## Calculated volume per atom and band gap of crystals that contain arsenic

For 18 crystals that contain arsenic, the volume per atom and band gap were calculated with vdW-DF3-opt2 using Quantum ESPRESSO, and the results are given in the table.

| crystal | structure | volume per atom (Å³) | band gap (eV) |
|---|---|---|---|
| In2CuAsTe2 | I-4m2 | 29.999 | 0.0 |
| Ga2In4Sb3As3 | P3m1 | 30.216 | 0.0 |
| In4CuAgAs2Te4 | C222 | 31.146 | 0.0 |
| CuGeAsSe | R3m | 22.026 | 0.0 |
| In2CdSiAs4 | I-42m | 26.605 | 0.0 |
| GaInCdSiAs4 | I-4 | 25.136 | 0.0 |
| Al3Ga2InAs6 | P3m1 | 24.124 | 0.2 |
| B4As3N | P-43m | 11.636 | 0.2 |
| ZnSiSbAs | I2_12_12_1 | 24.641 | 0.3 |
| Ge2As2O | Cmc2_1 | 21.042 | 0.4 |
| Zn3Al3Sb2AsSe3 | Cm | 25.140 | 0.4 |
| MgGeAs2 | I-42d | 25.119 | 0.5 |
| B4AsN3 | P-43m | 7.790 | 0.6 |
| Zn3Al3SbAs2Se3 | Cm | 24.047 | 0.8 |
| Ga4AsP3 | P-43m | 21.082 | 1.1 |
| ZnAlAsSe | R3m | 23.015 | 1.2 |
| KAs4BrO6 | P6/mmm | 18.096 | 2.9 |
| KAs4ClO6 | P6/mmm | 17.877 | 3.2 |

Values of the volume per atom range from 7.790 Å³ for B4AsN3 to 31.146 Å³ for In4CuAgAs2Te4. In most cases, the volume per atom is smaller where the band gap is larger. The tendency does not hold for Zn3Al3Sb2AsSe3 and CuGeAsSe. With a band gap of 0.4 eV, Zn3Al3Sb2AsSe3 exceeds CuGeAsSe (0.0 eV), but its volume per atom, 25.140 Å³, is larger than that of CuGeAsSe, 22.026 Å³. The tendency is also broken by Zn3Al3SbAs2Se3 and B4As3N. The band gap of Zn3Al3SbAs2Se3 (0.8 eV) is larger than that of B4As3N (0.2 eV), but the volume per atom of Zn3Al3SbAs2Se3 (24.047 Å³) is larger than the 11.636 Å³ reported for B4As3N. The 6 crystals that contain indium have a mean volume per atom of 27.871 Å³, compared with 20.126 Å³ for the remaining crystals.